Calculated substitution energy, distance to the site's neighbours and change in volume per atom for point defects in crystals that contain arsenic

Below are the substitution energy, distance to the site's neighbours and change in volume per atom of 12 point defects in crystals that contain arsenic. None of these values is measured: each was calculated with PBEsol, using VASP.

| crystal | crystal structure | defect | substitution energy (eV) | mean distance to neighbours (Å) | change in volume (%) |
|---|---|---|---|---|---|
| Al2Ga3As5 | Cm | C-doped, cell of 30 atoms | 2.145 | 2.004 | −4.30 |
| Ga3AgAs2Se2 | P-4m2 | Pb-doped, cell of 32 atoms | 1.358 | 2.761 | 2.41 |
| Al5SbAs4 | R3m | Hg-doped, cell of 40 atoms | 1.222 | 2.621 | 0.63 |
| Al3GaSbAs2P | Pm | Cd-doped, cell of 32 atoms | 0.907 | 2.631 | 0.70 |
| Al3GaSb3As | R3m | Sn-doped, cell of 32 atoms | 0.864 | 2.807 | 1.99 |
| Ga3In2As5 | R3m | Cd-doped, cell of 30 atoms | 0.679 | 2.576 | −0.73 |
| Al4SbAs2P | Pm | Ge-doped, cell of 32 atoms | 0.620 | 2.458 | −1.53 |
| In3Sb2As | P-3m1 | Ge-doped, cell of 24 atoms | 0.540 | 2.854 | −0.14 |
| RuAs2 | Pnnm | Se-doped, cell of 24 atoms | 0.198 | 2.479 | 0.38 |
| In4As3P | Pmm2 | S-doped, cell of 32 atoms | −0.023 | 2.646 | 0.47 |
| ZnSiBiAs | R3m | P-doped, cell of 28 atoms | −0.193 | 2.316 | −0.82 |
| Al3BAs2P2 | P3m1 | Si-doped, cell of 32 atoms | −0.744 | 2.268 | 2.51 |

The highest substitution energy here is that of C-doped Al2Ga3As5, 2.145 eV, and the lowest is found for Si-doped Al3BAs2P2, −0.744 eV. The distance to the site's neighbours and the substitution energy do not appear to be related in any clear way for these crystals. The 5 crystals that contain gallium have a mean substitution energy of 1.191 eV, compared with 0.231 eV for the others. Each defect is neutral, and its energy is calculated with the pure elements as the source or sink of atoms.